In this example we computed the maximum shift of a host atom, maximum gap near the Fermi level and defect formation energy of 9 point defects in crystals that contain nitrogen. Every calculation used PBEsol and was run in VASP 6.6.1.

```
crystal     crystal structure                                                                       defect  max. shift of a host atom (Å)  max. gap near the Fermi level (eV)  defect formation energy (eV)
AlGaIn2N4                P3m1                                          In-on-Ga antisite, cell of 32 atoms                          0.178                                0.59                         1.116
GaAlN2                   P3m1  Al interstitial, +1.6% biaxial strain in the (0001) plane, cell of 33 atoms                          0.779                                1.12                         8.217
HfSi4GeN8                 I-4                                            Li interstitial, cell of 29 atoms                          0.388                                1.50                         1.936
Sc2AlIn2N5                R3m                            Al-on-In antisite (site 1 of 2), cell of 40 atoms                          0.140                                0.91                        -2.270
Si3Ge3N8                  P-6                                             H interstitial, cell of 29 atoms                          0.162                                3.23                         2.363
La2NCl3                  Ibam                                             N interstitial, cell of 25 atoms                          1.135                                1.76                         1.667
AlSnHN2                 P-6m2                                          Al-on-Sn antisite, cell of 30 atoms                          0.106                                0.21                        -0.893
LiH2N                     I-4                                   Li vacancy (4-fold site), cell of 31 atoms                          0.412                                3.10                         3.639
Si2SnN4                    Cc                                            Li interstitial, cell of 29 atoms                          1.107                                1.47                         1.292
```

Looking down the maximum gap near the Fermi level column, we found the largest value for the H interstitial in Si3Ge3N8 (3.23 eV) and the smallest for the Al-on-Sn antisite in AlSnHN2 (0.21 eV). The maximum gap near the Fermi level and the defect formation energy tended to move together. Crystals whose maximum gap near the Fermi level was larger mostly had a defect formation energy that was higher. The trend did not hold for every pair. The N interstitial in La2NCl3 had the larger maximum gap near the Fermi level (1.76 eV against 1.12 eV), yet its defect formation energy (1.667 eV) was lower than that of the Al interstitial in GaAlN2 (8.217 eV). It was also useful to average by group. For the 4 crystals that contain aluminium, the mean maximum gap near the Fermi level came to 0.71 eV, compared with 2.21 eV for the remaining crystals.